# Volume per atom, density and formation energy in crystals of four elements

The table lists the volume per atom, density and formation energy of 9 crystals of four elements, calculated with r2SCAN in the unnamed plane-wave code.

| crystal | structure | volume per atom (Å³) | density (g/cm³) | formation energy (eV/atom) |
|---|---|---|---|---|
| Ac4CdHgGe2 | R-3m | 31.366 | 9.042 | -0.53 |
| GaIn4Sb3As2 | Cm | 31.098 | 5.575 | -0.27 |
| Sr2Ca2Bi2O | Imm2 | 29.436 | 5.555 | -1.71 |
| Hg6TeSe3S2 | P3m1 | 29.313 | 7.705 | -0.21 |
| ZrTaMo2Si4 | Pmm2 | 15.805 | 7.570 | -0.20 |
| TiNbAlC | P-3m1 | 14.221 | 5.247 | -0.73 |
| CaMgCdO3 | C2/m | 14.181 | 4.387 | -2.35 |
| AlRuWC | P-6m2 | 12.214 | 11.009 | 0.02 |
| BaCaTi2O6 | P4mm | 12.212 | 5.019 | -3.40 |

- The formation energy ranges from -3.40 eV/atom for BaCaTi2O6 to 0.02 eV/atom for AlRuWC.
- In general, the formation energy increases with the density, though not in every case.
- The trend does not always hold. Ac4CdHgGe2 has a higher density than ZrTaMo2Si4 (9.042 g/cm³ against 7.570 g/cm³), yet its formation energy is lower: -0.53 eV/atom compared with -0.20 eV/atom.
- Crystals that contain calcium, 3 in number, average -2.49 eV/atom in formation energy, compared with -0.32 eV/atom for the rest.